# Calculated volume per atom, effective electron mass and density for crystals of three elements

The table below gives the volume per atom, effective electron mass and density of 8 crystals of three elements, calculated with PBE+D3(BJ) in VASP 6.6.1.

```
crystal   structure  volume per atom (Å³)  electron mass (mₑ)  density (g/cm³)
ZnB2I8        P-3m1                 38.25                 0.6            4.351
AgAsBr4        C2/m                 28.03                 0.6            4.960
WMoS4         P-6m2                 17.34                 0.6            6.512
Al4SeS3       P-6m2                 22.15                 0.5            2.653
K2NaCl3      I4/mmm                 27.95                 0.4            2.055
GaBP2           R3m                 15.60                 0.3            3.792
CdHg3Br8       Pmm2                 33.20                 0.3            5.641
HgSbS3          P-1                 25.57                 0.2            5.436
```

Across these entries, the density and the volume per atom vary without an evident pattern between them. Density equals mean atomic mass over volume per atom. When these are given in u and Å³, the factor 1.6605 converts the result to g/cm³. The highest density in the table belongs to WMoS4, at 6.512 g/cm³, and the lowest to K2NaCl3, at 2.055 g/cm³.